### Band gaps across crystals of space group C2/m that contain oxygen

The rows hold 13 crystals of space group C2/m that contain oxygen. Their band gaps are calculated values, obtained with PBEsol in GPAW 26.7.0. Before these calculations, each structure was relaxed with r2SCAN. Mean atomic mass comes from the formula alone, not from the calculations.

<table>
<tr><th>crystal</th><th>mean atomic mass (u)</th><th>band gap (eV)</th></tr>
<tr><td>YGaO3</td><td>41.33</td><td>3.35</td></tr>
<tr><td>MnH4Br2O2</td><td>27.86</td><td>1.90</td></tr>
<tr><td>Ga2O3</td><td>37.49</td><td>2.09</td></tr>
<tr><td>ZrHfO4</td><td>55.62</td><td>4.62</td></tr>
<tr><td>HfTiO4</td><td>48.39</td><td>3.23</td></tr>
<tr><td>HfNbO4</td><td>55.90</td><td>0.00</td></tr>
<tr><td>Zn2GeSn2O8</td><td>43.75</td><td>1.10</td></tr>
<tr><td>Al3W2MoO12</td><td>40.92</td><td>0.00</td></tr>
<tr><td>Si3SnO8</td><td>27.58</td><td>3.44</td></tr>
<tr><td>Ge3SnO8</td><td>38.72</td><td>1.28</td></tr>
<tr><td>Cd2Sn3O8</td><td>54.53</td><td>1.21</td></tr>
<tr><td>K2WO4</td><td>46.58</td><td>4.48</td></tr>
<tr><td>Nb2O5</td><td>37.97</td><td>2.29</td></tr>
</table>

Here the band gap of a crystal does not help to predict its mean atomic mass.

Calculated with PBEsol, band gaps tend to come out smaller than in measurements. Some of these crystals exist only on paper. Calculations of this kind do not show which ones can be made.